**Calculated electron affinity, ionisation energy and band gap of films with (001) faces**

Using SIESTA with PBE+D3(BJ), I obtained the electron affinity, ionisation energy and band gap of 7 films with (001) faces, listed in the table below. The structures used here are those obtained from an earlier relaxation with PBEsol.

| crystal | crystal structure | film | electron affinity (eV) | ionisation energy (eV) | band gap (eV) |
|---|---|---|---|---|---|
| SiO2(001) | P4_12_12 | 8.8 Å | 4.4 | 8.111 | 3.8 |
| GeO2(001) | P4_12_12 | 9.0 Å | 5.6 | 7.872 | 2.3 |
| ZnSnO3(001) | C2/m | 11.8 Å | 5.9 | 7.525 | 1.6 |
| Si3GeO8(001) | Immm | 9.1 Å | 5.3 | 7.463 | 2.1 |
| ZnSb2O6(001) | P4_2/mnm | 4.7 Å | 5.9 | 6.848 | 1.0 |
| MgSn2O5(001) | Cmcm | 10.2 Å | 5.4 | 6.381 | 0.9 |
| BaSeS3(001) | P2_1/m | 20.4 Å | 3.7 | 4.644 | 0.9 |

In general, the band gap is larger where the ionisation energy is higher, though not in every case. For ZnSnO3(001) and Si3GeO8(001), the trend is reversed: ZnSnO3(001) has the higher ionisation energy of the two (7.525 eV and 7.463 eV), but the band gap of ZnSnO3(001) (1.6 eV) is smaller than that of Si3GeO8(001) (2.1 eV).